## Crystals of space group C2/c compared by bulk modulus, shear modulus and volume per atom

This table covers 7 crystals of space group C2/c and gives bulk modulus, shear modulus and volume per atom for each. The values come from r2SCAN calculations run in the unnamed code.

```
crystal   bulk modulus (GPa)  shear modulus (GPa)  volume per atom (Å³)
BaCuAgO2                69.2                21.57                  17.5
LaNbO4                 101.7                38.67                  14.0
Ca2In2O5               116.9                51.20                  13.7
Sc2GeO5                153.8                67.49                  12.7
YNbO4                  150.6                63.46                  12.3
YScAlN3                194.4               106.78                  11.6
Ga2GeO5                176.6                70.77                  11.0
```

Shear modulus and bulk modulus put the crystals in one and the same order. No row breaks it. YScAlN3 has the highest bulk modulus in the table, 194.4 GPa. BaCuAgO2 has the lowest bulk modulus, 69.2 GPa.